Calculated bulk modulus and elastic constant C11 of crystals that contain bismuth

Calculations with MACE-MPA-0 in MACE 0.3.16 yield the bulk modulus and elastic constant C11 of the 6 crystals that contain bismuth in the table.

```
crystal     structure  bulk modulus (GPa)  C11 (GPa)
FeRuBi2O6          R3                 103        173
MgTiBi2O6         R-3                  99        201
GaInBi2Se6      P-6m2                  48         57
Ga7BiAs3N3        R3m                  39         69
NaYBi          I4/mmm                  35         68
GaInBi2          P3m1                  34         48
```

In the table, the highest bulk modulus belongs to FeRuBi2O6 (103 GPa) and the lowest bulk modulus to GaInBi2 (34 GPa). Where the bulk modulus is higher, the elastic constant C11 is mostly higher too. An exception is FeRuBi2O6: its bulk modulus is higher than that of MgTiBi2O6 (103 GPa against 99 GPa), yet its elastic constant C11 is lower (173 GPa against 201 GPa).